Using the unnamed code, we computed the density of states near the Fermi level and volume per atom of 11 crystals of space group P4/nmm at the r2SCAN level. The results are listed in the table.

| crystal | DOS within 0.2 eV of the Fermi level (states/eV per atom) | volume per atom (Å³) |
|---|---|---|
| ThNi2Ge2 | 0.45 | 16.6 |
| TaNbN | 0.55 | 13.1 |
| ZrPdP2 | 0.50 | 16.0 |
| ZrCoP2 | 0.58 | 14.3 |
| NiRhAs | 0.15 | 13.1 |
| AlCu | 0.23 | 13.3 |
| NiAg2Sn | 0.42 | 16.6 |
| YPt2SnP | 0.40 | 19.5 |
| BaMgSi | 0.09 | 28.3 |
| YInPt2Bi | 0.51 | 23.4 |
| LaPt2Si2 | 0.47 | 18.3 |

The highest density of states near the Fermi level in the table belongs to ZrCoP2 (0.58 states/eV per atom) and the lowest density of states near the Fermi level to BaMgSi (0.09 states/eV per atom). No systematic correlation between the density of states near the Fermi level and the volume per atom is apparent in these data.